Table of calculated volume per atom, density of states near the Fermi level and bulk modulus for crystals of two elements

The table lists the calculated volume per atom, density of states near the Fermi level and bulk modulus of 14 crystals of two elements. All values were obtained with r2SCAN in GPAW.

| crystal | volume per atom (Å³) | DOS within 0.2 eV of the Fermi level (states/eV per atom) | bulk modulus (GPa) |
|---|---|---|---|
| WMo (Cmmm) | 15.829 | 0.487 | 291 |
| ReB3 (R-3m) | 9.027 | 0.318 | 288 |
| Pd3Ru (Cu3Au type) | 14.626 | 1.480 | 221 |
| FeCo (CsCl type) | 11.497 | 0.335 | 198 |
| TiMo (Cmmm) | 15.853 | 1.131 | 184 |
| NbCu (P4/mmm) | 14.835 | 0.802 | 173 |
| InRh (CsCl type) | 16.567 | 0.541 | 170 |
| TiIn (P4/mmm) | 18.855 | 0.703 | 108 |
| WS3 (ReO3 type) | 25.310 | 0.604 | 103 |
| AlAs (NiAs type) | 18.141 | 0.148 | 94 |
| ScAg (CsCl type) | 19.949 | 0.709 | 89 |
| LiAs (P4/mmm) | 16.155 | 0.235 | 57 |
| InSb (rock salt) | 27.955 | 0.600 | 56 |
| Li3Ag (Fm-3m) | 16.858 | 0.342 | 27 |

The bulk modulus is highest for WMo (291 GPa) and lowest for Li3Ag (27 GPa). Where the volume per atom is larger, the bulk modulus is mostly lower. An exception to this trend is TiIn: its volume per atom is larger than that of LiAs (18.855 Å³ vs 16.155 Å³), yet its bulk modulus is higher (108 GPa vs 57 GPa). The volume per atom of WMo is 15.829 Å³, close to the 15.853 Å³ of TiMo, whereas the bulk modulus is 291 GPa for WMo and 184 GPa for TiMo.